# Zinc-doped crystals: substitution energy and distance to the site's neighbours from calculations

The table below lists 11 zinc-doped crystals with their substitution energy and distance to the site's neighbours. All of these values come from PBEsol calculations run in VASP.

```
crystal    crystal structure                      defect  substitution energy (eV)  mean distance to neighbours (Å)
Al2CoO4               spinel  Zn-doped, cell of 28 atoms                     −2.03                           1.9490
Li2InNi                F-43m  Zn-doped, cell of 32 atoms                     −0.35                           2.5937
CdHgSeS                  R3m  Zn-doped, cell of 28 atoms                     −0.27                           2.4185
Co                       fcc  Zn-doped, cell of 27 atoms                     −0.09                           2.4978
Al3Cu2Ir                Cmmm  Zn-doped, cell of 24 atoms                      0.31                           2.7434
LiBiCl6                  R-3  Zn-doped, cell of 32 atoms                      0.46                           2.4466
Ni2B                  I4/mcm  Zn-doped, cell of 24 atoms                      0.59                           2.4778
GaInCu2O4              P-3m1  Zn-doped, cell of 32 atoms                      0.65                           2.0854
Al2Ru                   Fddd  Zn-doped, cell of 24 atoms                      1.13                           2.6345
Na3Sb               P6_3/mmc  Zn-doped, cell of 24 atoms                      1.37                           3.3543
Al2In4PN5                 Cm  Zn-doped, cell of 24 atoms                      2.10                           2.0752
```

If you look for a relation between the substitution energy and the distance to the site's neighbours here, you won't find a clear one. Of all the crystals here, Zn-doped Na3Sb has the largest distance to the site's neighbours, at 3.3543 Å, and Zn-doped Al2CoO4 has the smallest, at 1.9490 Å.

Each defect is neutral, and its energy is given for atoms exchanged with the pure elements.